Crystals of space group Imm2: volume per atom and density

The volume per atom and density of 17 crystals of space group Imm2 were calculated with PBEsol in Quantum ESPRESSO and are tabulated below.

| crystal | volume per atom (Å³) | density (g/cm³) |
|---|---|---|
| Cd2Hg3Te3Se2 | 32.144 | 7.064 |
| GaIn4Sb3As2 | 30.588 | 5.668 |
| MgHg2Te2S | 30.546 | 6.458 |
| In2SeS2 | 26.492 | 4.673 |
| Al2Ga3Sb3As2 | 26.246 | 4.924 |
| Ga2In3As3P2 | 24.734 | 5.173 |
| Ga2InAs3 | 24.421 | 5.429 |
| NbV2WSe8 | 20.871 | 6.699 |
| NbV2WS8 | 17.933 | 4.901 |
| AlGaBP3 | 17.096 | 3.245 |
| CoNiIrSi6 | 13.512 | 6.532 |
| YScInN3 | 12.685 | 6.342 |
| Sc3AlN4 | 12.348 | 3.663 |
| ZrHf4CN4 | 11.639 | 12.459 |
| SrCaRu2O6 | 11.607 | 6.092 |
| BaHfAl2O6 | 10.893 | 7.101 |
| NbV2WO8 | 10.650 | 6.583 |

Across the table, density does not follow volume per atom in any evident way. Dividing the mean atomic mass by the volume per atom gives the density. The factor 1.6605 converts the result from u per Å³ to g/cm³.